Crystals that contain lutetium: effective hole mass, minimum direct gap, effective electron mass and mean nearest-neighbour distance

We calculated the effective hole mass, minimum direct gap, effective electron mass and mean nearest-neighbour distance for 8 crystals that contain lutetium with r2SCAN in VASP 6.6.1, and the results are listed below.

| crystal | hole mass (mₑ) | minimum direct gap (eV) | electron mass (mₑ) | mean nearest-neighbour distance (Å) |
|---|---|---|---|---|
| LuScSi2O7 (C2) | 2.97 | 5.36 | 2.130 | 1.7233 |
| LaLuO3 (Pnma) | 1.16 | 4.73 | 2.158 | 2.2428 |
| Lu2O3 (R-3c) | 1.42 | 4.58 | 0.406 | 2.1901 |
| LuHfAlO5 (Amm2) | 1.85 | 4.11 | 0.556 | 1.9768 |
| RbLuS2 (R-3m) | 0.53 | 3.50 | 0.506 | 2.8627 |
| CsLuS2 (R-3m) | 0.54 | 3.14 | 0.445 | 2.9085 |
| Lu2BeP2S (P-6m2) | 0.43 | 1.74 | 0.569 | 2.3582 |
| Lu2SnTe (I-42d) | 0.54 | 0.60 | 1.008 | 2.9258 |

There is a tendency here: a larger mean nearest-neighbour distance usually goes along with a smaller minimum direct gap. Here is one case that does not fit: the mean nearest-neighbour distance is 2.2428 Å for LaLuO3 and 1.9768 Å for LuHfAlO5, while the minimum direct gap is 4.73 eV for LaLuO3 and 4.11 eV for LuHfAlO5, so LaLuO3 has the larger minimum direct gap of the two. A similar mean nearest-neighbour distance does not mean a similar minimum direct gap: CsLuS2 and Lu2SnTe have 2.9085 Å and 2.9258 Å, but 3.14 eV and 0.60 eV. The mean nearest-neighbour distance runs from 1.7233 Å for LuScSi2O7 up to 2.9258 Å for Lu2SnTe. These results don't tell us which crystals can be made in practice. Some of the crystals here exist only on paper.